Distance to the site's neighbours and change in volume per atom for a set of point defects in crystals that contain tellurium

We report the distance to the site's neighbours and change in volume per atom of 10 point defects in crystals that contain tellurium. The values were obtained from rev-vdW-DF2 calculations in CP2K 2026.2.

```
crystal,crystal structure,defect,mean distance to neighbours (Å),change in volume (%)
WMoTe4,P-3m1,12.5% P,2.45,-3.990
GeSb2Te4,R3m,"Rh-doped, cell of 49 atoms",2.76,-1.636
W2TeS3,R3m,16.7% Cl,2.59,0.828
GaAgTe2,I-42d,25% Hg,2.85,2.082
BiSbTe3,P3m1,11.1% As,3.06,-4.178
PdTe2,Pa-3,"Cl-doped, cell of 24 atoms",2.87,-0.812
SnSb2Te4,R-3m,"Ga-doped, cell of 28 atoms",3.11,-1.927
ZnCu2GeTe4,I-4,"Au-doped, cell of 40 atoms",2.72,0.244
MoTe2,P6_3/mmc,25% Sb,2.84,-3.058
WMoTeSe3,P-3m1,25% In,2.91,2.332
```

The change in volume per atom is largest for WMoTeSe3 with 25% In and smallest for BiSbTe3 with 11.1% As. The distance to the site's neighbours does not follow the change in volume per atom in any clear way here. Separating the 3 crystals that contain antimony from the rest gives mean change in volume per atom values of -2.580 % and -0.339 %, respectively.